Calculated density, Fermi velocity and mean nearest-neighbour distance of crystals of two elements

We calculated the density, Fermi velocity and mean nearest-neighbour distance for 9 crystals of two elements and collected the results in the table below. The method was PBE+D3, and the program was Quantum ESPRESSO. The column with the mean atomic mass was taken from the formulas, not from the calculations.

```
crystal   structure  density (g/cm³)  mean Fermi velocity (×10⁵ m/s)  mean atomic mass (u)  mean nearest-neighbour distance (Å)
LaI2         I4/mmm              6.1                            4.42                   131                                3.357
HgTe      NiAs type              9.6                            6.86                   164                                3.056
LuSi2        P6/mmm              7.2                            6.92                    77                                2.559
SbI2         I4/mmm              6.1                            5.21                   125                                3.325
ZnAl        WC type              5.0                           14.71                    46                                2.779
Cu3As    Cu3Au type              8.8                            9.19                    66                                2.606
CdSe      rock salt              7.0                            4.08                    96                                2.837
LiAl        WC type              1.8                            9.39                    17                                2.784
AlCu         P4/mmm              5.8                            8.85                    45                                2.577
```

Looking down the Fermi velocity column, we found the largest value for ZnAl (14.71 ×10⁵ m/s) and the smallest for CdSe (4.08 ×10⁵ m/s). When we sorted the crystals by Fermi velocity, the mean atomic mass mostly went the other way: where the Fermi velocity was higher, the mean atomic mass was usually lower. Not all crystals followed this. Compared with CdSe, HgTe had a higher Fermi velocity, 6.86 ×10⁵ m/s against 4.08 ×10⁵ m/s, and still a higher mean atomic mass, 164 u against 96 u. We split the table into two groups. The 3 crystals that contain aluminium had a mean Fermi velocity of 10.98 ×10⁵ m/s, and the rest had a mean of 6.11 ×10⁵ m/s. Two crystals with nearly equal Fermi velocity were HgTe and LuSi2 (6.86 ×10⁵ m/s and 6.92 ×10⁵ m/s). Even so, the mean atomic mass of HgTe was 164 u and that of LuSi2 was 77 u.